This table summarises the Young's modulus, longitudinal speed of sound and c-axis Drude plasma energy of 11 crystals that contain tantalum. The values are not measured but were calculated with r2SCAN in the unnamed code.

| crystal | Young's modulus (GPa) | longitudinal speed of sound (km/s) | c-axis Drude plasma energy (eV) |
|---|---|---|---|
| TiTaCN (P4/mmm) | 508.5 | 7.61 | 7.58 |
| TiTaN2 (P-6m2) | 451.3 | 7.26 | 5.78 |
| TaRuGe (P4/nmm) | 189.0 | 4.81 | 4.42 |
| TiTaSi2 (R-3m) | 142.1 | 5.44 | 4.37 |
| TiTaGe2 (R-3m) | 157.3 | 4.96 | 4.19 |
| TaNbSi (P3m1) | 112.4 | 4.81 | 4.09 |
| Hf2TaC2N (P-3m1) | 485.9 | 6.36 | 4.02 |
| TiTaAlRh (P4mm) | 220.1 | 5.47 | 3.18 |
| TaNbN (P4/nmm) | 300.7 | 5.89 | 2.68 |
| Ta2AsP (P-6m2) | 308.3 | 5.56 | 2.48 |
| TaN (wurtzite) | 216.6 | 5.44 | 1.66 |

- In these data, knowledge of the c-axis Drude plasma energy gives little indication of the longitudinal speed of sound.
- The c-axis Drude plasma energy ranges from 1.66 eV for TaN to 7.58 eV for TiTaCN.
- TaNbSi and Hf2TaC2N have nearly the same c-axis Drude plasma energy, 4.09 eV and 4.02 eV, yet clearly different values of longitudinal speed of sound, 4.81 km/s and 6.36 km/s.